# Computed density of states near the Fermi level, formation energy, density and mean nearest-neighbour distance, crystals that contain nitrogen

Below are density of states near the Fermi level, formation energy, density and mean nearest-neighbour distance of 11 crystals that contain nitrogen. All values come from PBEsol calculations run in VASP.

```
crystal	structure	DOS within 0.2 eV of the Fermi level (states/eV per atom)	formation energy (eV/atom)	density (g/cm³)	mean nearest-neighbour distance (Å)
In4Sb3N	P-4m2	0.222	0.1540	6.072	2.6061
Sn4BS2N	P-3m1	0.368	0.1318	6.441	2.5294
Pb2IN	R-3m	0.152	0.0630	9.256	2.7872
NaS3N	R-3c	0.101	0.0249	2.416	1.9063
Al2In2AsN5	R3m	0.086	-0.3044	5.462	1.9758
NbRuN2	I4_1/amd	0.630	-0.3269	9.146	2.1370
MgGaN	P4/nmm	0.085	-0.5713	4.801	1.9522
TaNb3As2N2	Pmm2	0.201	-0.7065	9.536	2.3832
TaCrN2	P3m1	0.471	-0.7182	9.492	1.9099
Nb2WCN2	Pm	0.188	-0.7806	10.163	2.0744
Ta2Nb3N5	R-3m	0.443	-1.1608	11.232	2.1804
```

In most cases a higher density comes with a lower formation energy. The comparison between Pb2IN and MgGaN breaks the pattern. The density is 9.256 g/cm³ for Pb2IN and 4.801 g/cm³ for MgGaN, but the formation energy of Pb2IN, 0.0630 eV/atom, is higher than the -0.5713 eV/atom found for MgGaN.

A further exception: In4Sb3N has the higher density (6.072 g/cm³ against 2.416 g/cm³), yet its formation energy is higher than that of NaS3N (0.1540 eV/atom against 0.0249 eV/atom). Crystals that contain tantalum, 3 in all, show a mean formation energy of -0.8618 eV/atom. For the others the mean is -0.2012 eV/atom.